# Calculated densities of crystals of space group Pmma

Using CP2K 2026.2 at the LDA level, we obtain the densities of 9 crystals of space group Pmma, listed in the table. We take the mean atomic mass directly from the formula, not from the calculations. As a rule, LDA yields volumes a little below the measured ones and densities a little above them.

| crystal | mean atomic mass (u) | density (g/cm³) |
|---|---|---|
| ZnTeCl | 76.1 | 4.87 |
| ScBSb2 | 74.8 | 5.97 |
| SiSn | 73.4 | 4.75 |
| AlBSb2 | 70.3 | 4.71 |
| VMoS4 | 45.9 | 4.66 |
| GaAlN2 | 31.2 | 3.51 |
| MgAl | 25.6 | 2.27 |
| AlBP2 | 24.9 | 2.28 |
| AlBN2 | 16.5 | 2.44 |

The table shows a tendency for the mean atomic mass to increase with the density. AlBN2 departs from this tendency. Its density is higher than that of MgAl (2.44 g/cm³ against 2.27 g/cm³), but its mean atomic mass is lower (16.5 u against 25.6 u). Density is mean atomic mass over volume per atom. The atoms of MgAl are heavier than those of AlBN2, but they also take up more room, 18.738 Å³ against 11.210 Å³. This larger volume makes MgAl the less dense crystal.